Minimum direct gaps of crystals of space group P3m1

For 11 crystals of space group P3m1, the minimum direct gaps given here were calculated with LDA, using GPAW 26.7.0. The crystal structures had been relaxed with PBE before these calculations were performed. No calculation enters the mean atomic mass, which is determined by the formula of each crystal.

```
crystal     minimum direct gap (eV)  mean atomic mass (u)
LaLuO3                         4.24                    72
MgSn5O6                        1.21                    59
HfSi4C5                        1.14                    35
Al3Ga2InN6                     1.26                    35
ZnSnO2                         0.73                    54
SiC                            2.52                    20
TiSi2C3                        1.13                    23
TiHgN2                         1.13                    69
LaSc2BiO6                      1.92                    53
AlIn2AsP2                      0.27                    66
Ti2Si3C5                       1.10                    24
```

The minimum direct gap ranges from 0.27 eV for AlIn2AsP2 to 4.24 eV for LaLuO3. Comparing the minimum direct gap with the mean atomic mass across the table reveals no evident trend. HfSi4C5 and TiHgN2 have nearly the same minimum direct gap, 1.14 eV and 1.13 eV, yet differ clearly in mean atomic mass, with 35 u against 69 u.